### Effective hole mass and minimum direct gap of crystals of space group P6_3/mmc

We calculated effective hole mass and minimum direct gap for 6 crystals of space group P6_3/mmc with LDA, running GPAW. The values follow. Relaxation of the structures was done earlier, with PBEsol.

```
crystal  hole mass (mₑ)  minimum direct gap (eV)
CsLiSe2           0.973                     1.31
ScAgO2            1.393                     2.74
AlInS3            0.764                     1.04
MgMoN2            0.411                     1.61
ScAuO2            0.606                     1.89
CaSe              0.390                     2.34
```

Across these crystals, effective hole mass and minimum direct gap appear unrelated. Minimum direct gap ranges from 1.04 eV for AlInS3 to 2.74 eV for ScAgO2.